Computed mean nearest-neighbour distance and maximum zone-centre phonon frequency without LO shift for a set of crystals of space group Imm2 that contain nitrogen

Calculated values (PBE, the unnamed code) of the mean nearest-neighbour distance and maximum zone-centre phonon frequency without LO shift are tabulated for 14 crystals of space group Imm2 that contain nitrogen.

| crystal | mean nearest-neighbour distance (Å) | max. phonon at Γ, no LO shift (cm⁻¹) |
|---|---|---|
| AlIn2As2N | 2.35 | 407.62 |
| Ga3Sb2N | 2.23 | 547.62 |
| YScGaN3 | 2.21 | 562.78 |
| YScAlN3 | 2.17 | 590.48 |
| GaIn2N3 | 2.04 | 590.65 |
| TiTaN2 | 2.17 | 638.70 |
| Al2GaAsN2 | 2.02 | 639.31 |
| Hf3Pb3N8 | 2.18 | 710.44 |
| Zr3Sn3N8 | 2.13 | 743.93 |
| Zr3Hf3N8 | 2.13 | 774.04 |
| Hf3Ti3N8 | 2.00 | 810.71 |
| Zr3Si3N8 | 1.81 | 897.23 |
| Hf3Si3N8 | 1.81 | 907.91 |
| Hf3C3N8 | 1.56 | 1274.32 |

As a rule, the mean nearest-neighbour distance falls as the maximum zone-centre phonon frequency without LO shift rises in this table. Hf3Pb3N8 and GaIn2N3 run against this. Hf3Pb3N8 has the higher maximum zone-centre phonon frequency without LO shift (710.44 cm⁻¹ against 590.65 cm⁻¹), but its mean nearest-neighbour distance, 2.18 Å, is larger than the 2.04 Å of GaIn2N3. Hf3C3N8 has the highest maximum zone-centre phonon frequency without LO shift (1274.32 cm⁻¹) and AlIn2As2N the lowest maximum zone-centre phonon frequency without LO shift (407.62 cm⁻¹). Averaged over the 5 crystals that contain hafnium, the maximum zone-centre phonon frequency without LO shift is 895.48 cm⁻¹. Over the remaining crystals it is 624.26 cm⁻¹.